Table of density of states near the Fermi level and mean nearest-neighbour distance for crystals of space group Pm

The table lists the density of states near the Fermi level and mean nearest-neighbour distance of 10 crystals of space group Pm, calculated with PBE in VASP 6.6.1. The mean atomic mass is given for reference. It comes from the formula, not from the calculations.

```
crystal     DOS within 0.2 eV of the Fermi level (states/eV per atom)  mean atomic mass (u)  mean nearest-neighbour distance (Å)
TiPd3Si3Ge                                                      0.517                  65.5                               2.5109
AuB3P3                                                          0.163                  46.0                               1.8542
Ti2V2NiSi3                                                      0.735                  42.6                               2.4274
HfCo2NiSi4                                                      0.476                  58.4                               2.3594
HfCoPt2Si4                                                      0.366                  92.5                               2.4305
TiTaNb3Ru5                                                      0.541                 101.3                               2.6468
MgCu3SeS3                                                       0.781                  48.8                               2.2978
Zr2TiNiSi4                                                      0.507                  50.2                               2.5065
In2Cu3Ag3                                                       0.301                  93.0                               2.7395
Al4NiPtIr2                                                      0.394                  93.3                               2.5161
```

The data give no clear link between the density of states near the Fermi level and the mean atomic mass. Averaged over the 4 crystals that contain titanium, the density of states near the Fermi level is 0.575 states/eV per atom. Over the remaining crystals it is 0.413 states/eV per atom.

Whether all listed crystals can be made is not established by these calculations. Some are known only on paper.